The table below lists the minimum direct gaps of 10 crystals that contain titanium, calculated with MS2 in GPAW. Structural relaxation was carried out separately, using r2SCAN, before the properties were calculated. Note on the mean atomic mass: it follows from the composition and is not an output of the calculations.

```
crystal                    mean atomic mass (u)  minimum direct gap (eV)
HfTiPb2O6 (Imm2)                          73.68                     2.85
TiPbN2 (P4/nmm)                           70.77                     0.56
HfTiO4 (P-4m2)                            48.39                     2.88
BaTiO3 (cubic perovskite)                 46.64                     2.27
NaLaTi2O6 (P4/mmm)                        35.36                     2.61
SrTiAl2O6 (I-42m)                         28.54                     1.96
Ti2N2O (I4/mmm)                           27.95                     1.41
Mg2TiGeO6 (Cc)                            26.51                     4.19
TiSiO4 (Cmmm)                             23.32                     1.48
TiSiO4 (P321)                             23.32                     4.16
```

At 4.19 eV, the minimum direct gap of Mg2TiGeO6 is the largest in the set. At the other end, TiPbN2 has a minimum direct gap of 0.56 eV. In this table, the mean atomic mass and the minimum direct gap show no clear relationship.